I ran r2SCAN calculations in VASP on 18 crystals that contain magnesium, and the table below collects their density of states near the Fermi level and Fermi velocity. The crystal structures were relaxed beforehand with PBEsol. Mean atomic masses come from the chemical formulas and are not part of the computed results.

```
crystal	structure	DOS within 0.2 eV of the Fermi level (states/eV per atom)	mean atomic mass (u)	mean Fermi velocity (×10⁵ m/s)
MgAl	R-3m	0.38	26	12.5
MgSiN2	P-6m2	0.53	20	2.0
MgInAgSn	F-43m	0.35	91	9.2
MgCoO2	P4/mmm	0.37	29	3.9
MgCuO2	P-6m2	0.43	30	3.0
MgScGe2	Amm2	0.43	54	4.6
MgAg3	I4/mmm	0.27	87	13.6
LiMgPdSn	F-43m	0.25	64	10.3
MgNiP	half-Heusler	0.50	38	5.7
MgRuP2	R3m	0.79	47	3.6
MgB2	P6/mmm	0.22	15	8.8
MgZrRuSn	F-43m	0.39	84	3.3
MgW	Cmmm	0.50	104	5.3
MgCdAg2	Heusler	0.25	88	14.4
MgCuO2	R-3m	0.82	30	1.3
MgCdSi	I-4m2	0.45	55	7.0
MgSi2	R-3m	0.24	27	7.8
MgZrGaRu	F-43m	0.58	72	4.6
```

- The density of states near the Fermi level and the Fermi velocity tend to move in opposite directions in this table.
- Compare MgCdSi with MgCoO2: MgCdSi has the higher density of states near the Fermi level (0.45 states/eV per atom versus 0.37 states/eV per atom), but a Fermi velocity (7.0 ×10⁵ m/s) that is higher than that of MgCoO2 (3.9 ×10⁵ m/s).
- For the 3 entries that contain silver, the mean Fermi velocity comes to 12.4 ×10⁵ m/s. For the others it is 5.6 ×10⁵ m/s.
- The Fermi velocity is highest for MgCdAg2 and lowest for MgCuO2 (R-3m), at 14.4 ×10⁵ m/s and 1.3 ×10⁵ m/s respectively.